For 12 crystals of space group Cmmm, the Debye temperature, density and Young's modulus were calculated with PET-MAD-S 1.6 using UPET 0.3.1, and the results are given below.

```
crystal   elastic Debye temperature (K)  density (g/cm³)  Young's modulus (GPa)
CsPbCl2F                          168.2            4.581                     30
In2Ag9Au                          194.7           10.700                     68
TaW                               257.9           17.963                    188
Nb3Cu                             297.4            8.576                    120
Cd2SnF6                           299.0            6.027                     76
NbMo                              319.7            9.320                    149
Sr3PbF8                           330.0            5.219                     87
V5Sn                              417.3            7.116                    176
Al2CuRu                           531.1            6.962                    247
WGeO4                             617.9            8.698                    362
WMo2O9                            635.7            4.829                    267
Sc5InN6                           785.4            5.091                    354
```

Where the Debye temperature is higher, the Young's modulus is usually higher too. Sr3PbF8 has a higher Debye temperature than TaW (330.0 K against 257.9 K), yet its Young's modulus is lower: 87 GPa against 188 GPa. A mean Debye temperature of 265.7 K holds for the 3 crystals that contain fluorine, and a mean of 450.8 K for all others.